We calculated the volume per atom, density and density of states near the Fermi level of 13 crystals of space group P3m1 with PBE in VASP. The results are collected in the table below.

\begin{tabular}{lrrr}
\hline
crystal & volume per atom (Å³) & density (g/cm³) & DOS within 0.2 eV of the Fermi level (states/eV per atom) \\
\hline
TiTaCo & 15.110 & 10.54 & 1.45 \\
WSiN2 & 10.575 & 9.42 & 0.09 \\
TaNb3Mo2C3 & 13.591 & 9.33 & 0.40 \\
Fe2Co7Ni & 11.016 & 8.79 & 1.01 \\
NbSnPbC & 22.344 & 8.00 & 0.62 \\
TaVMoP3 & 14.633 & 7.96 & 0.42 \\
HfNb3Al2C2 & 15.091 & 7.36 & 0.38 \\
Ge2Sn5C3 & 21.319 & 6.04 & 0.22 \\
MgGeBiN & 22.449 & 5.92 & 0.23 \\
Al3CoAg & 15.605 & 5.27 & 0.28 \\
SiSn2C & 21.950 & 5.25 & 0.16 \\
AlFeAsN & 15.784 & 4.52 & 0.82 \\
Na4PBr2N & 23.508 & 2.62 & 0.19 \\
\hline
\end{tabular}

The table shows a tendency for the volume per atom to decrease as the density increases. Some crystals do not fit this tendency. NbSnPbC and Al3CoAg do not follow this tendency. NbSnPbC has the higher density (8.00 g/cm³ against 5.27 g/cm³), but its volume per atom is larger (22.344 Å³ against 15.605 Å³).

NbSnPbC is denser than Al3CoAg even though its volume per atom is larger. The reason is that its atoms are heavier on average: the mean atomic mass is 108 u for NbSnPbC and 50 u for Al3CoAg. Density is the mean atomic mass divided by the volume per atom, so the heavier atoms outweigh the larger volume. TiTaCo and Fe2Co7Ni break the tendency too. The density of TiTaCo is higher, at 10.54 g/cm³ compared with 8.79 g/cm³ for Fe2Co7Ni, but its volume per atom is larger, at 15.110 Å³ compared with 11.016 Å³. Compare the two quantities that make up density. The volume per atom is larger for TiTaCo, which on its own would lower its density. The mean atomic mass, 96 u for TiTaCo against 58 u for Fe2Co7Ni, is also larger, and this effect is stronger. That is why TiTaCo is the denser of the two. The mean volume per atom is 21.871 Å³ for the 3 crystals that contain tin and 15.736 Å³ for the crystals that do not. Of all crystals in the table, Na4PBr2N has the largest volume per atom and WSiN2 the smallest.